Calculated density of states near the Fermi level and work function of sheets that contain niobium

This table gives calculated values of the density of states near the Fermi level and work function for 11 sheets that contain niobium, with every calculation done in PySCF at the LDA level. For the structures, I used geometries that had been relaxed earlier with PBE+D3(BJ).

| crystal | form | DOS within 0.2 eV of the Fermi level (states/eV per atom) | work function (eV) |
|---|---|---|---|
| NbSe2 | turned 180°, Se over a hollow | 0.855 | 5.817 |
| NbS2 | 5 layers | 0.852 | 6.454 |
| NbO2 | 2 layers | 0.735 | 7.765 |
| Nb3Cl8 | 2 layers | 0.467 | 4.884 |
| NbWS4 | single layer | 0.445 | 6.171 |
| NbMoSe2S2 | single layer | 0.433 | 5.825 |
| HfNbSe4 | single layer | 0.423 | 5.165 |
| NbSnS4 | 2 layers | 0.410 | 6.189 |
| HfNbS4 | 2 layers | 0.398 | 5.656 |
| NbWSn2S8 | single layer | 0.379 | 6.296 |
| Nb2CS2 | 3 layers | 0.279 | 5.791 |

Comparing the work function with the density of states near the Fermi level, no clear relation between the two can be seen for these crystals. NbSe2 and Nb2CS2 have nearly the same work function (5.817 eV and 5.791 eV), but their density of states near the Fermi level differs clearly, being 0.855 states/eV per atom for NbSe2 and 0.279 states/eV per atom for Nb2CS2.